Listed below are 8 crystals that contain carbon together with their density and mean nearest-neighbour distance, as calculated in VASP 6.6.1 at the PBEsol level. The mean atomic mass in the table is not a calculated result. It follows directly from the chemical formula.

| crystal | structure | mean atomic mass (u) | density (g/cm³) | mean nearest-neighbour distance (Å) |
|---|---|---|---|---|
| SiC | Pmm2 | 20.0 | 3.17 | 1.778 |
| MnCO3 | R-3c | 23.0 | 3.82 | 1.469 |
| Ti2Cr2CN3 | Cmmm | 31.7 | 5.92 | 2.009 |
| Ti2V2CN | C2/m | 37.3 | 5.40 | 2.007 |
| Si7Ge3SnC | Cm | 45.4 | 3.84 | 2.239 |
| HfTa3NbC5 | Cm | 87.4 | 12.48 | 2.213 |
| GePb3C2 | P6_3mc | 119.7 | 8.87 | 2.361 |
| HfWC | Pnma | 124.8 | 15.08 | 2.156 |

For the density, the extremes are HfWC (15.08 g/cm³) and SiC (3.17 g/cm³), the former being the highest and the latter the lowest. There is a tendency, rather than a strict rule, for a higher mean atomic mass to accompany a higher density. The trend does not hold for Si7Ge3SnC and Ti2Cr2CN3. Although the mean atomic mass of Si7Ge3SnC is higher (45.4 u against 31.7 u), its density of 3.84 g/cm³ is lower than the 5.92 g/cm³ of Ti2Cr2CN3. It may seem odd that Si7Ge3SnC, with the heavier atoms, is less dense than Ti2Cr2CN3. The explanation is simply that its atoms take up more room (19.666 Å³ against 8.902 Å³), and density is mean atomic mass over volume per atom.